The table below lists the shear modulus, Fermi velocity and bulk modulus of 18 crystals of two elements, all calculated with HSE06 in the unnamed plane-wave code.

```json
[
  {"crystal": "V2Ga", "structure": "I4/mmm", "shear modulus (GPa)": 103.6, "mean Fermi velocity (×10⁵ m/s)": 4.73, "bulk modulus (GPa)": 175},
  {"crystal": "Ta3In", "structure": "P4/mmm", "shear modulus (GPa)": 86.0, "mean Fermi velocity (×10⁵ m/s)": 4.85, "bulk modulus (GPa)": 171},
  {"crystal": "InNi3", "structure": "I4/mmm", "shear modulus (GPa)": 53.2, "mean Fermi velocity (×10⁵ m/s)": 4.91, "bulk modulus (GPa)": 166},
  {"crystal": "TiCu2", "structure": "P6/mmm", "shear modulus (GPa)": 60.6, "mean Fermi velocity (×10⁵ m/s)": 5.25, "bulk modulus (GPa)": 137},
  {"crystal": "TiAl", "structure": "P4/mmm", "shear modulus (GPa)": 84.7, "mean Fermi velocity (×10⁵ m/s)": 5.44, "bulk modulus (GPa)": 122},
  {"crystal": "Nb2Ru", "structure": "I4/mmm", "shear modulus (GPa)": 71.5, "mean Fermi velocity (×10⁵ m/s)": 5.47, "bulk modulus (GPa)": 240},
  {"crystal": "IrW", "structure": "Pmma", "shear modulus (GPa)": 202.2, "mean Fermi velocity (×10⁵ m/s)": 6.47, "bulk modulus (GPa)": 375},
  {"crystal": "Al2Co", "structure": "antifluorite", "shear modulus (GPa)": 52.0, "mean Fermi velocity (×10⁵ m/s)": 7.43, "bulk modulus (GPa)": 128},
  {"crystal": "PdPb", "structure": "NiAs type", "shear modulus (GPa)": 21.9, "mean Fermi velocity (×10⁵ m/s)": 9.96, "bulk modulus (GPa)": 91},
  {"crystal": "RhPb", "structure": "NiAs type", "shear modulus (GPa)": 40.9, "mean Fermi velocity (×10⁵ m/s)": 10.06, "bulk modulus (GPa)": 128},
  {"crystal": "GaPd", "structure": "CsCl type", "shear modulus (GPa)": 30.6, "mean Fermi velocity (×10⁵ m/s)": 10.39, "bulk modulus (GPa)": 144},
  {"crystal": "Zn2Si", "structure": "antifluorite", "shear modulus (GPa)": 33.9, "mean Fermi velocity (×10⁵ m/s)": 10.47, "bulk modulus (GPa)": 76},
  {"crystal": "Zn2Ge", "structure": "antifluorite", "shear modulus (GPa)": 26.3, "mean Fermi velocity (×10⁵ m/s)": 10.61, "bulk modulus (GPa)": 68},
  {"crystal": "AuPb", "structure": "NiAs type", "shear modulus (GPa)": 15.9, "mean Fermi velocity (×10⁵ m/s)": 11.82, "bulk modulus (GPa)": 67},
  {"crystal": "Zn2Sn", "structure": "antifluorite", "shear modulus (GPa)": 9.2, "mean Fermi velocity (×10⁵ m/s)": 12.35, "bulk modulus (GPa)": 53},
  {"crystal": "CuAg", "structure": "Pmmn", "shear modulus (GPa)": 27.3, "mean Fermi velocity (×10⁵ m/s)": 12.35, "bulk modulus (GPa)": 102},
  {"crystal": "In2Pd", "structure": "antifluorite", "shear modulus (GPa)": 26.8, "mean Fermi velocity (×10⁵ m/s)": 13.57, "bulk modulus (GPa)": 86},
  {"crystal": "CuAg", "structure": "WC type", "shear modulus (GPa)": 32.7, "mean Fermi velocity (×10⁵ m/s)": 14.05, "bulk modulus (GPa)": 102}
]
```

- The Fermi velocity ranges from 4.73 ×10⁵ m/s for V2Ga up to 14.05 ×10⁵ m/s for CuAg (WC type).
- Crystals with a higher shear modulus tend to have a lower Fermi velocity, though this is a tendency and not a strict rule.
- For CuAg (WC type) and PdPb the rule breaks down. The shear modulus is 32.7 GPa for CuAg (WC type) and 21.9 GPa for PdPb, while the Fermi velocity is 14.05 ×10⁵ m/s for CuAg (WC type) and 9.96 ×10⁵ m/s for PdPb, so the Fermi velocity of CuAg (WC type) is higher.
- A further exception comes from comparing IrW with InNi3. For shear modulus, IrW reaches 202.2 GPa and InNi3 reaches 53.2 GPa, so the shear modulus of IrW is higher. Even so, the Fermi velocity of IrW (6.47 ×10⁵ m/s) is higher than that of InNi3 (4.91 ×10⁵ m/s).
- Each step down the group in Zn2Si 10.47 ×10⁵ m/s, Zn2Ge 10.61 ×10⁵ m/s, Zn2Sn 12.35 ×10⁵ m/s brings a higher value of the Fermi velocity.